The table below lists the density of states near the Fermi level, minimum optical phonon frequency and maximum zone-centre phonon frequency without LO shift of 6 crystals that contain iodine, all calculated with PBEsol in GPAW.

```
crystal                    DOS within 0.2 eV of the Fermi level (states/eV per atom)  min. optical phonon at Γ (cm⁻¹)  max. phonon at Γ, no LO shift (cm⁻¹)
Co2IN (P-4m2)                                                                   1.16                               69                                   613
YTi2S4I (P4/mmm)                                                                0.48                               41                                   385
AuAsPI (Pmm2)                                                                   0.46                               25                                   280
Hg2AsI (R3m)                                                                    0.09                               19                                   194
CsCdI3 (cubic perovskite)                                                       0.35                               11                                   114
CuAsPI (Pmm2)                                                                   0.38                              −43                                   300
```

Crystals with a higher density of states near the Fermi level tend to have a higher maximum zone-centre phonon frequency without LO shift as well, though the trend is not strict. This does not hold for AuAsPI and CuAsPI: the density of states near the Fermi level of AuAsPI is higher (0.46 states/eV per atom compared with 0.38 states/eV per atom), but its maximum zone-centre phonon frequency without LO shift is lower, 280 cm⁻¹ against 300 cm⁻¹. Taking only the 3 crystals that contain arsenic, the average density of states near the Fermi level is 0.31 states/eV per atom, compared with 0.66 states/eV per atom for those that do not. Of all the entries, Co2IN shows the highest density of states near the Fermi level (1.16 states/eV per atom) and Hg2AsI the lowest (0.09 states/eV per atom). In the phonon table, any negative frequency should be read as an imaginary one. An imaginary frequency means the structure is not stable in this form. Keep in mind that this kind of calculation says nothing about whether every one of these crystals can be made. Some are known only on paper.